Calculated defect formation energy, outward shift of the neighbours and maximum shift of a host atom for zinc vacancies

The table below lists defect formation energy, outward shift of the neighbours and maximum shift of a host atom for 8 zinc vacancies. These are calculated values, obtained with PET-OMat-S+D3(BJ) using UPET 0.3.1.

```
crystal	crystal structure	defect	defect formation energy (eV)	mean outward shift of neighbours (Å)	max. shift of a host atom (Å)
Zn3Se2S	P3m1	Zn vacancy (next to 1 S and 3 Se), cell of 23 atoms	3.2	-0.1	0.13
ZnS	P6_3mc	Zn vacancy (site 3 of 4), cell of 47 atoms	2.1	-0.1	0.16
Zn5CdS6	P3m1	Zn vacancy (site 3 of 5), cell of 47 atoms	3.8	-0.1	0.16
BaZnAsF	P4/nmm	Zn vacancy, cell of 31 atoms	1.9	0.0	0.14
Mg3ZnS4	Pm-3m	Zn vacancy, cell of 31 atoms	2.6	0.1	0.14
MgZn4Cd3O8	Cm	Zn vacancy (site 1 of 3), cell of 31 atoms	5.6	0.2	0.30
Mg2ZnCdO4	Cm	Zn vacancy, cell of 31 atoms	5.8	0.2	0.41
Mg2Zn3CdO6	R3	Zn vacancy, cell of 23 atoms	5.7	0.3	0.34
```

The highest defect formation energy in the table belongs to the Zn vacancy in Mg2ZnCdO4 (5.8 eV), and the lowest to the Zn vacancy in BaZnAsF (1.9 eV). In most cases, a crystal whose defect formation energy is higher also has a maximum shift of a host atom that is larger. The Zn vacancy in Zn3Se2S goes against this. Its defect formation energy is higher than that of the Zn vacancy in ZnS (3.2 eV against 2.1 eV), yet its maximum shift of a host atom is smaller (0.13 Å against 0.16 Å).

The energies given are for neutral defects, taking the pure elements as the source and sink of atoms.